## Computed mean nearest-neighbour distance and formation energy for a set of crystals of space group C2/m

The table below lists the mean nearest-neighbour distance and formation energy of 12 crystals of space group C2/m, as calculated with SevenNet-l3i5 in SevenNet. While the other values are calculated, the mean atomic mass is simply obtained from the chemical formula.

```
crystal    mean atomic mass (u)  mean nearest-neighbour distance (Å)  formation energy (eV/atom)
Si4Ge                     36.99                                 2.38                      0.0053
Si3SnO8                   27.58                                 1.81                     -2.2684
KSrFe4As4                 64.98                                 2.51                     -0.4462
Co3Cu2                    60.78                                 2.47                      0.0964
Fe3Co2Pd5                 81.75                                 2.60                     -0.0567
Cd4PbTe5                 129.48                                 3.04                     -0.3190
TaAlN2O                   50.39                                 1.92                     -1.4408
BaNi2As2                  80.91                                 2.56                     -0.6991
HfCdO3                    67.78                                 2.08                     -2.4678
Zr7NbN8                   52.72                                 2.27                     -1.6225
InSn                     116.76                                 3.32                      0.0197
In2Ge2O7                  44.26                                 1.84                     -1.6320
```

For most pairs of crystals in the table, the one whose mean nearest-neighbour distance is larger also has the higher mean atomic mass. The comparison between Si4Ge and TaAlN2O departs from this pattern, since Si4Ge has the larger mean nearest-neighbour distance, 2.38 Å against 1.92 Å, while its mean atomic mass is lower, 36.99 u against 50.39 u. Of the crystals in the table, InSn has the largest mean nearest-neighbour distance, at 3.32 Å, and Si3SnO8 the smallest mean nearest-neighbour distance, at 1.81 Å.